Using PBE as implemented in CP2K 2026.2, the volumes per atom of 8 crystals of three elements were calculated. The results are shown below. The mean atomic mass is included for comparison. It follows from the formula and was not calculated.

| crystal | volume per atom (Å³) | mean atomic mass (u) |
|---|---|---|
| ZrTi3O8 (Pm) | 17.93 | 30.23 |
| ZnCdO2 (P-4m2) | 14.62 | 52.45 |
| HfNb3O8 (Cmmm) | 12.20 | 48.77 |
| Na2MoSe4 (P-62m) | 23.96 | 65.40 |
| ZrPbS (P4/nmm) | 22.72 | 110.16 |
| BaIn2As2 (P6_3/mmc) | 31.69 | 103.36 |
| GaAlN2 (Pmn2_1) | 11.23 | 31.18 |
| GeSiC2 (R3m) | 11.37 | 31.18 |

Among these crystals, BaIn2As2 has the largest volume per atom, at 31.69 Å³, and GaAlN2 the smallest, at 11.23 Å³. The volume per atom and the mean atomic mass tend to rise together: a larger volume per atom usually comes with a higher mean atomic mass. ZrTi3O8 goes against this trend. Its volume per atom is larger than that of HfNb3O8, 17.93 Å³ against 12.20 Å³. Yet its mean atomic mass is lower, 30.23 u against 48.77 u.

Volumes from PBE tend to be a little larger than measured, which makes the densities slightly too low.